Table 1 lists the gap between filled and empty levels and maximum atomic spin moment of 8 point defects in crystals that contain oxygen. I calculated all values with PBE in CP2K. The structures used here had been relaxed with PBEsol in advance.

```
crystal,crystal structure,defect,gap between filled and empty levels (eV),max. spin moment of an atom (μB)
AlBiO3,R3c,"Hg-doped, cell of 40 atoms",0.218,0.21
Ge2N2O,Cmc2_1,"P-doped, cell of 30 atoms",0.920,0.88
Ba2TiPbO6,Fm-3m,"Ba vacancy, cell of 29 atoms",0.000,0.16
ScAlO3,R3c,12.5% Zr,0.122,0.49
ZrGePb2O6,I4mm,8.33% N,0.000,0.86
AlGa2InO6,R3,"Ti-doped, cell of 40 atoms",0.000,0.87
SbO2,C2/c,"Ge-doped, cell of 36 atoms",0.942,0.65
ZnO,wurtzite,6.25% N,0.000,0.40
```

The gaps between filled and empty levels and maximum atomic spin moments in the table do not vary together in any evident manner. Although the maximum atomic spin moment is almost equal for P-doped Ge2N2O (0.88 μB) and Ti-doped AlGa2InO6 (0.87 μB), the gap between filled and empty levels is 0.920 eV for the former and 0.000 eV for the latter.